## Computed density of states near the Fermi level, mean nearest-neighbour distance and work function for a set of films with (10-10) faces that contain yttrium

Calculations with PBEsol in GPAW 26.7.0 supply the density of states near the Fermi level, mean nearest-neighbour distance and work function of the 10 films with (10-10) faces that contain yttrium gathered in the following table.

| crystal | crystal structure | film | DOS within 0.2 eV of the Fermi level (states/eV per atom) | mean nearest-neighbour distance (Å) | work function (eV) |
|---|---|---|---|---|---|
| YGaPt(10-10) | P-62m | 6.3 Å | 0.8 | 2.68 | 3.14 |
| YAgSi(10-10) | P-62m | 6.0 Å | 0.5 | 2.71 | 3.13 |
| YGaPb(10-10) | P-62m | 19.9 Å | 0.6 | 2.85 | 3.51 |
| YInBiTe3(10-10) | – | 8 Å, Y at the surface | 0.3 | 2.97 | 4.93 |
| LuY(10-10) | R-3m | 6.0 Å | 2.4 | 3.24 | 3.03 |
| Y(10-10) | hcp | 9.3 Å | 2.0 | 3.41 | 3.37 |
| CsY(10-10) | – | 8 Å, Cs at the surface | 1.8 | 3.49 | 2.30 |
| Cs5Rb2Y7(10-10) | – | 8 Å, Rb at the surface | 1.7 | 3.49 | 2.34 |
| Cs5K2Y7(10-10) | – | 8 Å, K at the surface | 1.7 | 3.49 | 2.41 |
| Cs5Na2Y7(10-10) | – | 8 Å, Na at the surface | 1.5 | 3.51 | 2.15 |

Between Cs5Na2Y7(10-10) and YInBiTe3(10-10) lies the full spread in work function, from 2.15 eV to 4.93 eV. Crystals with a larger mean nearest-neighbour distance mostly have a smaller work function. One exception is YInBiTe3(10-10): its mean nearest-neighbour distance is larger than that of YGaPt(10-10) (2.97 Å against 2.68 Å), yet its work function, 4.93 eV, is larger than that of YGaPt(10-10), 3.14 eV. For the 4 crystals that contain caesium, the work function averages 2.30 eV, whereas the other crystals average 3.52 eV.